# Crystals that contain lithium compared by elastic constant C33, bulk modulus and elastic constant C11

Below you will find 12 crystals that contain lithium, each with its elastic constant C33, bulk modulus and elastic constant C11. These numbers were calculated, not measured: the method is PET-OMat-S, and the program is UPET.

\begin{tabular}{lrrrr}
\hline
crystal & structure & C33 (GPa) & bulk modulus (GPa) & C11 (GPa) \\
\hline
Li2IBr & R3m & 27.21 & 15.7 & 24.60 \\
LiGaTe2 & I-42d & 40.12 & 26.8 & 39.93 \\
Li3P & P6\_3/mmc & 111.21 & 39.9 & 99.23 \\
Li2CrF6 & P4\_2/mnm & 98.19 & 50.1 & 77.26 \\
LiMgP & P-62m & 146.97 & 59.3 & 120.91 \\
Li2FeCuO4 & I-4m2 & 178.22 & 130.9 & 255.53 \\
LiRuP & P-62m & 123.05 & 134.8 & 297.14 \\
Li2TaSbO6 & P4/m & 443.47 & 151.2 & 244.01 \\
Li2IrMoO6 & R-3 & 246.79 & 153.7 & 266.44 \\
Li2TaAsO6 & P4/m & 433.03 & 162.2 & 275.38 \\
Li2IrOsO6 & R-3 & 240.42 & 163.7 & 276.64 \\
LiFe3Co3Si3Ge & R3m & 332.33 & 169.2 & 297.63 \\
\hline
\end{tabular}

There is a tendency here: a higher elastic constant C33 usually goes along with a higher bulk modulus. Here is one case that does not fit: the elastic constant C33 is 443.47 GPa for Li2TaSbO6 and 240.42 GPa for Li2IrOsO6, while the bulk modulus is 151.2 GPa for Li2TaSbO6 and 163.7 GPa for Li2IrOsO6, so Li2TaSbO6 has the lower bulk modulus of the two. On average, the elastic constant C33 is 308.39 GPa for the 5 crystals that contain oxygen and 125.58 GPa for the remaining ones. The elastic constant C33 runs from 27.21 GPa for Li2IBr up to 443.47 GPa for Li2TaSbO6.